**Calculated maximum gap near the Fermi level and maximum atomic spin moment for point defects in crystals that contain oxygen**

This table covers 10 point defects in crystals that contain oxygen. For each crystal it gives maximum gap near the Fermi level and maximum atomic spin moment. The values come from r2SCAN+D3(BJ) calculations run in VASP. r2SCAN was used for an earlier relaxation of the crystal structures.

| crystal | crystal structure | defect | max. gap near the Fermi level (eV) | max. spin moment of an atom (μB) |
|---|---|---|---|---|
| Mg3ZnO4 | Pm-3m | Zn vacancy, cell of 31 atoms | 3.8 | 0.1 |
| K2PO3F | Pnma | K vacancy (8-fold site), cell of 27 atoms | 5.4 | 0.1 |
| Na2MgC2O6 | R-3 | Pb-doped, cell of 44 atoms | 2.7 | 0.2 |
| ZnI2O6 | P2_1 | 12.5% Si | 2.9 | 0.2 |
| Li2O | Pnma | 12.5% P | 2.1 | 0.3 |
| MgZn2O3 | R3 | Mg vacancy (site 1 of 2), cell of 23 atoms | 2.0 | 0.3 |
| Mg4SiGeO8 | P3m1 | Mg vacancy (site 1 of 2), cell of 27 atoms | 4.3 | 0.4 |
| Mg2Sn3O8 | P6_3mc | Mg vacancy (4-fold site), cell of 25 atoms | 1.9 | 0.6 |
| Rb2Al2As2O7 | Imm2 | 7.14% N | 2.2 | 0.6 |
| MgSiAs2O8 | Amm2 | As vacancy (site 1 of 2), cell of 23 atoms | 1.3 | 0.8 |

The 3 crystals that contain zinc have a mean maximum atomic spin moment of 0.2 μB. The other crystals have a mean maximum atomic spin moment of 0.4 μB. As a rule, the maximum atomic spin moment is smaller in crystals whose maximum gap near the Fermi level is larger. The tendency does not hold for every pair. For the Mg vacancy in Mg4SiGeO8, the maximum gap near the Fermi level is larger than for Pb-doped Na2MgC2O6 (4.3 eV and 2.7 eV), but the maximum atomic spin moment is larger (0.4 μB and 0.2 μB). Another exception is Rb2Al2As2O7 with 7.14% N compared with the Mg vacancy in MgZn2O3. Rb2Al2As2O7 with 7.14% N has the larger maximum gap near the Fermi level, at 2.2 eV against 2.0 eV. Its maximum atomic spin moment is nonetheless larger, at 0.6 μB against 0.3 μB.